**Computed volume per atom, density and shortest interatomic distance for crystals of space group Pnma**

We ran PBEsol calculations in the unnamed code for 8 crystals of space group Pnma. The table shows the resulting volume per atom, density and shortest interatomic distance.

```
crystal  volume per atom (Å³)  density (g/cm³)  shortest distance (Å)
NiBi3                    25.4            11.19                   2.61
YCu                      20.7             6.11                   2.61
YF3                      11.8             5.12                   2.28
CaF2                     12.2             3.54                   2.29
Rh2Ge                    13.7            11.26                   2.47
BaF2                     17.5             5.56                   2.58
Rh2Si                    13.0             9.99                   2.40
MnCoSi                   11.4             6.89                   2.23
```

Where the shortest interatomic distance is larger, the volume per atom is usually larger too.